Table of minimum direct gaps for a set of crystals of four elements

This table brings together the minimum direct gaps of 16 crystals of four elements. The numbers come from calculations with WC in FLEUR. Structural relaxation was done in a separate step with PBE, ahead of these calculations. The column with the mean atomic mass needs no calculation, since it follows from the chemical formula.

```json
[
  {"crystal": "Li2ZrTeO6 (R3)", "mean atomic mass (u)": 32.87, "minimum direct gap (eV)": 3.1},
  {"crystal": "YAl2GaN4 (P3m1)", "mean atomic mass (u)": 33.58, "minimum direct gap (eV)": 2.1},
  {"crystal": "InAgSi2O6 (I-42m)", "mean atomic mass (u)": 37.49, "minimum direct gap (eV)": 1.1},
  {"crystal": "Al3BAs2P2 (Pmm2)", "mean atomic mass (u)": 37.94, "minimum direct gap (eV)": 0.6},
  {"crystal": "LaYSc2O6 (P-6m2)", "mean atomic mass (u)": 41.37, "minimum direct gap (eV)": 3.1},
  {"crystal": "CaGaGeH (P3m1)", "mean atomic mass (u)": 45.86, "minimum direct gap (eV)": 0.7},
  {"crystal": "NaLiICl (R3m)", "mean atomic mass (u)": 48.07, "minimum direct gap (eV)": 3.2},
  {"crystal": "NaLaSn2O6 (Fm-3m)", "mean atomic mass (u)": 49.53, "minimum direct gap (eV)": 1.2},
  {"crystal": "AlInCu2S4 (P-3m1)", "mean atomic mass (u)": 49.64, "minimum direct gap (eV)": 1.2},
  {"crystal": "Sr2HfGeO6 (Fm-3m)", "mean atomic mass (u)": 52.24, "minimum direct gap (eV)": 4.1},
  {"crystal": "Sr2HfSnO6 (P4/m)", "mean atomic mass (u)": 56.84, "minimum direct gap (eV)": 3.6},
  {"crystal": "ScAlBi2O6 (R3)", "mean atomic mass (u)": 58.59, "minimum direct gap (eV)": 1.8},
  {"crystal": "ZrCuAgS3 (Cmcm)", "mean atomic mass (u)": 59.80, "minimum direct gap (eV)": 0.5},
  {"crystal": "ZnCd3SeS3 (P3m1)", "mean atomic mass (u)": 72.22, "minimum direct gap (eV)": 0.9},
  {"crystal": "CsTlPb2F6 (R3)", "mean atomic mass (u)": 86.57, "minimum direct gap (eV)": 3.9},
  {"crystal": "Zr2Co2BiSb (R3m)", "mean atomic mass (u)": 105.18, "minimum direct gap (eV)": 1.0}
]
```

We see no clear connection between the minimum direct gap and the mean atomic mass across these crystals.